**Lattice parameter a and density of crystals with the half-Heusler structure**

Listed below are 11 crystals with the half-Heusler structure together with their lattice parameter a and density. These quantities were computed at the PBEsol level, and Quantum ESPRESSO was used for all calculations.

```
crystal	a (Å)	density (g/cm³)
NiSiC	5.0038	5.24
CoNiSi	5.2972	6.51
PdSiC	5.3910	6.21
PtSiC	5.4208	9.81
AlNiCu	5.4939	5.98
NbCoSi	5.5706	6.91
TiFeSb	5.8729	7.39
HfInAu	6.3912	12.47
ZnGaSb	6.4648	6.31
BaSrSi	7.7233	3.65
BaSrGe	7.7628	4.23
```

The smallest lattice parameter a is obtained for NiSiC, with 5.0038 Å, and the largest for BaSrGe, with 7.7628 Å. When the density is compared with the lattice parameter a, no clear pattern emerges.